In this experiment 6 crystals of space group Amm2 were calculated with MACE-MPA-0 in MACE, and their bulk modulus, volume per atom and minimum optical phonon frequency are set out below.

| crystal | bulk modulus (GPa) | volume per atom (Å³) | min. optical phonon at Γ (cm⁻¹) |
|---|---|---|---|
| TaV2CN2 | 328.96 | 9.676 | 120.59 |
| Ga3InSb3As | 46.42 | 30.047 | 37.91 |
| ScNbGa2Sb2 | 91.43 | 20.022 | 73.75 |
| Al3NiCuRu | 146.20 | 13.311 | 103.49 |
| GeSn4C3 | 114.05 | 19.112 | 64.00 |
| Al5Ru | 112.45 | 15.059 | 96.80 |

No crystal in the table exceeds TaV2CN2 in minimum optical phonon frequency (120.59 cm⁻¹), and none falls below Ga3InSb3As (37.91 cm⁻¹). On the whole, the volume per atom is smaller where the minimum optical phonon frequency is higher. A departure from this is found for ScNbGa2Sb2 and GeSn4C3. Although the minimum optical phonon frequency of ScNbGa2Sb2 is higher (73.75 cm⁻¹ versus 64.00 cm⁻¹), its volume per atom is larger (20.022 Å³ versus 19.112 Å³).